The longitudinal speed of sound and Young's modulus of 9 crystals of two elements appear in the table that follows. They come from calculations with PET-OMAD-S, carried out in UPET 0.3.1. We should add that the mean atomic mass comes from the formula of each crystal rather than from the calculations.

\begin{tabular}{lrrrr}
\hline
crystal & structure & longitudinal speed of sound (km/s) & mean atomic mass (u) & Young's modulus (GPa) \\
\hline
CoSi & P2\_13 & 7.50 & 43.51 & 305.8 \\
Rh2O3 & R-3c & 6.89 & 50.76 & 267.3 \\
RuP4 & P2\_1/c & 7.52 & 44.99 & 238.6 \\
TaCu & P4/mmm & 4.32 & 122.25 & 171.2 \\
InNi & CsCl type & 4.29 & 86.76 & 105.3 \\
ScPd & CsCl type & 4.73 & 75.69 & 98.8 \\
Ca2Pb & antifluorite & 3.16 & 95.79 & 34.8 \\
InSb & C2/m & 2.89 & 118.29 & 29.7 \\
AgPb3 & Cu3Au type & 2.25 & 182.37 & 22.2 \\
\hline
\end{tabular}

Crystals with a higher longitudinal speed of sound tend, on the whole, to have a higher Young's modulus as well. This does not hold for every pair. Although the longitudinal speed of sound of RuP4 (7.52 km/s) is higher than that of CoSi (7.50 km/s), the Young's modulus of RuP4 is lower: 238.6 GPa against 305.8 GPa. At one end of the range of longitudinal speeds of sound stands RuP4, with 7.52 km/s. At the other end is AgPb3, with 2.25 km/s.